Calculated mean nearest-neighbour distance and density of crystals of two elements

For 8 crystals of two elements, the table gives the mean nearest-neighbour distance and density as calculated with rigid-ion Morse in LAMMPS 22 Jul 2025. Mean atomic masses are given by the formula of each crystal and are not calculated results.

| crystal | structure | mean atomic mass (u) | mean nearest-neighbour distance (Å) | density (g/cm³) |
|---|---|---|---|---|
| Gd2O3 | Ia-3 | 72.5 | 2.28 | 7.6 |
| SnO2 | P6_222 | 50.2 | 1.92 | 3.5 |
| SnO2 | Fddd | 50.2 | 1.92 | 3.5 |
| GeO2 | Fddd | 34.9 | 1.71 | 3.4 |
| TiO2 | Pbca | 26.6 | 1.92 | 4.1 |
| TiO2 | C222_1 | 26.6 | 1.78 | 1.9 |
| Al2O3 | R-3c | 20.4 | 1.82 | 4.1 |
| SiO2 | Fddd | 20.0 | 1.60 | 2.4 |

A higher density is, for the most part, accompanied by a larger mean nearest-neighbour distance. The tendency does not hold for Al2O3 and SnO2 (P6_222). Although Al2O3 has a higher density (4.1 g/cm³, compared with 3.5 g/cm³), its mean nearest-neighbour distance is smaller: 1.82 Å against 1.92 Å. Along SiO2 2.4 g/cm³, GeO2 3.4 g/cm³, SnO2 (Fddd) 3.5 g/cm³, where a single element moves down its group, the density grows at every step.